The following table contains the calculated maximum shift of a host atom, gap between filled and empty levels and defect formation energy for 18 point defects in crystals that contain oxygen. All values were obtained with PBEsol in Quantum ESPRESSO.

\begin{tabular}{lrrrrr}
\hline
crystal & crystal structure & defect & max. shift of a host atom (Å) & gap between filled and empty levels (eV) & defect formation energy (eV) \\
\hline
TiGeO4 & Cmmm & Li interstitial, cell of 25 atoms & 0.17 & 0.00 & -1.17 \\
SrSiO3 & cubic perovskite & Sr vacancy, cell of 39 atoms & 0.08 & 0.00 & 8.28 \\
Zr2HfTiO8 & I-4 & Hf-on-Zr antisite (4-fold site), cell of 24 atoms & 0.02 & 3.40 & -0.24 \\
Sr2TaAlO6 & Fm-3m & Li interstitial, cell of 41 atoms & 0.33 & 0.00 & 2.63 \\
Nb2SeCO2 & P2\_1 & Nb vacancy (next to 1 C and 3 O), cell of 23 atoms & 0.81 & 0.00 & 4.44 \\
MgZn4CdO6 & Cm & O interstitial, cell of 25 atoms & 0.84 & 0.84 & 1.57 \\
YNbO4 & C2/c & O vacancy (4-fold site), cell of 23 atoms & 0.09 & 0.84 & 5.82 \\
MgZn2O3 & P3m1 & Zn interstitial, cell of 37 atoms & 1.30 & 0.90 & 3.33 \\
CaCdO2 & P4/mmm & O vacancy (next to 4 Ca and 2 Cd), cell of 31 atoms & 0.10 & 0.59 & 4.57 \\
LaYHf2O7 & Imma & O vacancy (site 3 of 4), cell of 43 atoms & 0.23 & 1.34 & 5.65 \\
CsP2H5O8 & P-1 & O vacancy (site 7 of 8), cell of 31 atoms & 1.14 & 5.52 & 3.69 \\
Zr3HfO8 & Pmm2 & Zr interstitial, cell of 25 atoms & 0.23 & 0.70 & 2.36 \\
Sc2SnPbO6 & R3 & H interstitial, cell of 31 atoms & 0.54 & 0.00 & 0.90 \\
BaZrO3 & cubic perovskite & H interstitial, cell of 36 atoms & 0.30 & 0.00 & 2.02 \\
ZrTi2GeO8 & Cm & O vacancy (site 3 of 8), cell of 35 atoms & 0.19 & 1.71 & 4.90 \\
La2SO2 & P-3m1 & O interstitial, cell of 31 atoms & 0.40 & 2.51 & -0.59 \\
MgZnO2 & R-3m & F interstitial, cell of 29 atoms & 0.98 & 0.88 & 1.82 \\
InGaZnO4 & Imma & O interstitial, cell of 29 atoms & 0.81 & 1.25 & 1.72 \\
\hline
\end{tabular}

Within this table, the maximum shift of a host atom could not be predicted from the defect formation energy. For the 3 crystals that contain magnesium, the maximum shift of a host atom averaged 1.04 Å. The other crystals averaged 0.36 Å. The largest maximum shift of a host atom in the set belonged to the Zn interstitial in MgZn2O3, at 1.30 Å, while the Hf-on-Zr antisite in Zr2HfTiO8 had the smallest maximum shift of a host atom, at 0.02 Å.